# Crystals of space group Cm and their calculated minimum direct gaps

For 7 crystals of space group Cm, we calculated the minimum direct gaps with PBEsol, using Quantum ESPRESSO. The results are collected in the table below. The mean atomic mass in the table is not a result of the calculations but follows directly from the formula.

| crystal | mean atomic mass (u) | minimum direct gap (eV) |
|---|---|---|
| Al5GaSb6 | 78 | 0.803 |
| Al2GaInS6 | 43 | 1.490 |
| HfTiN2O | 54 | 1.716 |
| Be3CdTe4 | 81 | 1.734 |
| Sc3AlGa2N6 | 32 | 2.687 |
| Al4GaBN6 | 23 | 3.829 |
| AlB2N3 | 15 | 4.638 |

Among these crystals, AlB2N3 has the largest minimum direct gap, 4.638 eV, and Al5GaSb6 the smallest, 0.803 eV. The mean atomic mass and the minimum direct gap broadly move in opposite directions: a higher mean atomic mass usually goes with a smaller minimum direct gap. Compared with Al2GaInS6, Be3CdTe4 has a higher mean atomic mass (81 u versus 43 u) but a minimum direct gap that is larger (1.734 eV versus 1.490 eV), contrary to the general tendency. A mean minimum direct gap of 3.217 eV is found for the 4 crystals that contain nitrogen, compared with 1.342 eV for the rest.

Whether each of these crystals can actually be made is not shown by such calculations. Some of them are known only on paper.